The table below holds 8 crystals that contain selenium. Its columns give the minimum direct gaps. The values come from calculations with BLYP in VASP 6.6.1. These calculations use structures that were relaxed with r2SCAN. The mean atomic mass follows from the formula, not from the calculations.

| crystal | structure | minimum direct gap (eV) | mean atomic mass (u) |
|---|---|---|---|
| Zn6Se5S | R3 | 1.425 | 68.3 |
| Cd2Pb3Te3Se2 | Cm | 1.246 | 138.7 |
| Nb2Pd3Se8 | Pbam | 0.650 | 87.4 |
| Zn3Cd2Te3Se2 | Cm | 0.650 | 96.2 |
| TaCu3Se4 | I-42m | 0.603 | 85.9 |
| Mg6Te5Se | C2/m | 0.564 | 71.9 |
| Cd4Te3Se | P-43m | 0.486 | 113.9 |
| NbCu3Se4 | I-42m | 0.370 | 74.9 |

Compare the minimum direct gap with the mean atomic mass. No clear pattern connects the two in this table. The range of the minimum direct gap runs from 0.370 eV for NbCu3Se4 to 1.425 eV for Zn6Se5S.